Calculated effective electron mass, minimum direct gap, mean nearest-neighbour distance and formation energy of crystals that contain germanium

Each row of the table below is one of 6 crystals that contain germanium. The columns give the effective electron mass, minimum direct gap, mean nearest-neighbour distance and formation energy, which we calculated with PBEsol in the unnamed code. These results did not show whether each of the crystals can be made in practice, and some of them exist only on paper.

| crystal | structure | electron mass (mₑ) | minimum direct gap (eV) | mean nearest-neighbour distance (Å) | formation energy (eV/atom) |
|---|---|---|---|---|---|
| Mg4SiGeO8 | I-4 | 0.379 | 3.79 | 1.7805 | −2.58 |
| GeCO4 | P2 | 0.624 | 3.84 | 1.4820 | −1.28 |
| GeSnO4 | C2/m | 0.417 | 2.21 | 1.7876 | −1.44 |
| MgGe2TeO6 | Fm-3m | 0.318 | 2.06 | 2.0780 | −1.18 |
| MgGeAsN | P3m1 | 0.275 | 0.99 | 2.0515 | −0.36 |
| Li4Cd2SiGeO8 | Pm | 0.379 | 2.86 | 1.8237 | −2.02 |

The minimum direct gap and the mean nearest-neighbour distance tended to move in opposite directions. Crystals whose minimum direct gap was larger mostly had a mean nearest-neighbour distance that was smaller. The trend breaks for MgGe2TeO6 and MgGeAsN. Although the minimum direct gap of MgGe2TeO6 is larger (2.06 eV, compared with 0.99 eV for MgGeAsN), the mean nearest-neighbour distance of MgGe2TeO6 is larger (2.0780 Å, compared with 2.0515 Å). Of all the crystals, MgGe2TeO6 had the largest mean nearest-neighbour distance (2.0780 Å), while GeCO4 had the smallest (1.4820 Å).